This table holds calculated values of the densities for 9 crystals that contain vanadium. The calculations were done in the chgnet package at the CHGNet 0.3.0+D3(BJ) level. The mean atomic mass follows from the formula and does not depend on the calculations.

| crystal | structure | density (g/cm³) | mean atomic mass (u) |
|---|---|---|---|
| Li2TaVO6 | R3 | 5.48 | 34 |
| Hf2TiVO8 | Cm | 6.12 | 49 |
| LiV4BiO12 | P-1 | 4.76 | 34 |
| Lu2NbVO8 | C2 | 7.37 | 52 |
| V2O5 | Cmcm | 3.10 | 26 |
| Ca2ScVO6 | I4/m | 3.90 | 27 |
| Zr11VO24 | Pmm2 | 5.83 | 40 |
| LuVO4 | I4_1/a | 7.04 | 48 |
| VTlF8 | Amm2 | 4.88 | 41 |

The highest density in the table belongs to Lu2NbVO8 (7.37 g/cm³). The lowest density belongs to V2O5 (3.10 g/cm³). Crystals with a higher mean atomic mass mostly have a higher density as well, although this is a tendency rather than a strict rule. Not every pair follows this. Although Hf2TiVO8 has a higher mean atomic mass than LuVO4 (49 u against 48 u), its density is lower (6.12 g/cm³ against 7.04 g/cm³). The atoms of Hf2TiVO8 are heavier than those of LuVO4, yet Hf2TiVO8 is the less dense crystal. This is because its volume per atom, 13.191 Å³, exceeds that of LuVO4, 11.398 Å³, by enough to outweigh the heavier atoms.